We have now calculated the defect formation energy and gap between filled and empty levels for 8 point defects in crystals that contain selenium, using PBE in VASP, and the results are collected in the table.

```
crystal      crystal structure                                                defect  defect formation energy (eV)  gap between filled and empty levels (eV)
KAg3Se2                   C2/m  Ag vacancy (next to 7 Ag and 3 Se), cell of 35 atoms                          0.48                                      0.00
ZnCdSeS                     Cm     Se-on-Cd antisite (site 1 of 3), cell of 36 atoms                          2.72                                      0.87
HfSn2Se2S4                   –    Se vacancy (next to 3 Sn), sheet, cell of 26 atoms                          0.75                                      0.51
Mg3Zn3SeS5                P3m1     Zn-on-Mg antisite (site 3 of 3), cell of 36 atoms                          1.25                                      1.70
SnPb2SeS2                 P3m1                     Pb interstitial, cell of 25 atoms                          2.76                                      0.00
GaSb3Te4Se2                  –     Te vacancy (site 1 of 4), sheet, cell of 19 atoms                          0.75                                      0.45
LiGaSe2                    R3m                          Ga vacancy, cell of 27 atoms                          3.25                                      0.07
Sb4Te5Se                    Cm            Te vacancy (site 5 of 5), cell of 29 atoms                          1.39                                      0.31
```

At the top end of the defect formation energy column is the Ga vacancy in LiGaSe2 (3.25 eV), and at the bottom end is the Ag vacancy in KAg3Se2 (0.48 eV). The gap between filled and empty levels and the defect formation energy don't seem to be connected in any clear way here.

Defects are taken as neutral throughout, and atoms are exchanged with the pure elements when computing their energies.